Below are calculated values of the band gaps for 12 crystals of space group R3m, obtained with DD-r2SCANH in the unnamed plane-wave code. Before the calculations, the structures were relaxed with a different method, r2SCAN. The column of mean atomic masses is derived from the formulas, not from the calculations.

| crystal | mean atomic mass (u) | band gap (eV) |
|---|---|---|
| InGaZnO4 | 44.85 | 4.02 |
| Al2In3As5 | 77.30 | 1.14 |
| Al2In3P5 | 55.33 | 2.12 |
| AlGa4Sb5 | 91.47 | 0.82 |
| Al2In3N5 | 46.85 | 1.55 |
| Al2Ga3P5 | 41.80 | 2.43 |
| Al2Ga3As5 | 63.77 | 1.78 |
| AlGa4As5 | 68.05 | 1.58 |
| Al2Ga3N5 | 33.32 | 4.42 |
| SiC | 20.05 | 3.29 |
| Al2Ga3Sb5 | 87.19 | 0.95 |
| AlGa4N5 | 37.59 | 3.91 |

There is a general tendency for the band gap to be smaller where the mean atomic mass is higher. InGaZnO4 and SiC run against this tendency. Although the mean atomic mass of InGaZnO4 is higher, 44.85 u as against 20.05 u, its band gap (4.02 eV) is larger than that of SiC (3.29 eV). The comparison of Al2Ga3As5 and Al2In3N5 does not fit the tendency either, since Al2Ga3As5 has the higher mean atomic mass, 63.77 u against 46.85 u, while its band gap is larger, 1.78 eV against 1.55 eV for Al2In3N5.